Below are 9 crystals of the CsCl type with their lattice parameter a and density. The values come from calculations with LDA, run in VASP. The mean atomic mass is not a calculated result. It follows from the formula.

```
crystal   a (Å)  density (g/cm³)  mean atomic mass (u)
ZrCu     3.1958             7.87                  77.4
CaLa     4.1517             4.15                  89.5
LaN      3.0984             8.54                  76.5
BaHg     4.0569             8.40                 169.0
VRu      2.9509             9.82                  76.0
ScCo     3.0355             6.17                  51.9
MnRh     2.9531            10.18                  78.9
InAg     3.3798             9.58                 111.3
BAs      2.8866             5.92                  42.9
```

Crystals with a higher mean atomic mass mostly have a larger lattice parameter a too. Not every pair fits. For MnRh the mean atomic mass is 78.9 u, for LaN it is 76.5 u, so MnRh has the higher mean atomic mass. Its lattice parameter a, 2.9531 Å, is still smaller than that of LaN, 3.0984 Å. At 4.1517 Å, the lattice parameter a of CaLa is the largest here. The lattice parameter a of BAs, 2.8866 Å, is the smallest.